Numerical experiment: defect formation energy, outward shift of the neighbours and maximum shift of a host atom of point defects in crystals that contain bismuth

Recorded below are the defect formation energy, outward shift of the neighbours and maximum shift of a host atom of 10 point defects in crystals that contain bismuth. Every value was calculated with SevenNet-0 using SevenNet 0.13.0.

```
crystal        crystal structure                                                    defect  defect formation energy (eV)  mean outward shift of neighbours (Å)  max. shift of a host atom (Å)
Ca6SiBiN2                  Fm-3m                       Bi-on-Si antisite, cell of 40 atoms                        -1.526                                  0.05                          0.052
TaNb2BiO10                  Amm2         Ta-on-Nb antisite (site 2 of 2), cell of 28 atoms                        -1.059                                 -0.01                          0.032
Rb3Bi                   P6_3/mmc                              Bi vacancy, cell of 23 atoms                        -0.431                                  0.17                          0.500
IrBiO4                      C2/c                       Bi-on-Ir antisite, cell of 36 atoms                         0.167                                  0.18                          0.292
InBi2SbTe6                     –  Sb-on-Bi antisite (site 1 of 2), sheet, cell of 20 atoms                         0.264                                 -0.05                          0.104
GeBi2Te4                       –         Bi vacancy (site 2 of 2), sheet, cell of 27 atoms                         1.051                                 -0.02                          0.154
Bi2Sb2Te2SeS3                  –   S-on-Sb antisite (3-fold site), sheet, cell of 20 atoms                         1.153                                  0.28                          0.999
Bi2Sb2Te5Se                   Cm      Bi vacancy (next to 2 Se and 4 Te), cell of 29 atoms                         1.294                                  0.21                          0.411
Na2NbBiO6                     R3                Na vacancy (site 1 of 2), cell of 29 atoms                         3.921                                  0.09                          0.120
Li2NbBiO6                     R3                              Bi vacancy, cell of 39 atoms                         4.926                                  0.48                          0.933
```

The maximum shift of a host atom ranges from 0.032 Å for the Ta-on-Nb antisite in TaNb2BiO10 to 0.999 Å for the S-on-Sb antisite in Bi2Sb2Te2SeS3. On the whole, the outward shift of the neighbours is larger where the maximum shift of a host atom is larger. The tendency fails for the Sb-on-Bi antisite in InBi2SbTe6 relative to the Ta-on-Nb antisite in TaNb2BiO10: the maximum shift of a host atom is larger for the Sb-on-Bi antisite in InBi2SbTe6 (0.104 Å, as against 0.032 Å), whereas the outward shift of the neighbours is smaller (-0.05 Å, as against -0.01 Å). The Bi vacancy in GeBi2Te4 and the Bi-on-Si antisite in Ca6SiBiN2 likewise depart from the tendency. With 0.154 Å against 0.052 Å, the Bi vacancy in GeBi2Te4 has the larger maximum shift of a host atom, but its outward shift of the neighbours (-0.02 Å) is smaller than that of the Bi-on-Si antisite in Ca6SiBiN2 (0.05 Å). All defects are taken as neutral, with energies given for exchange of atoms with the pure elements.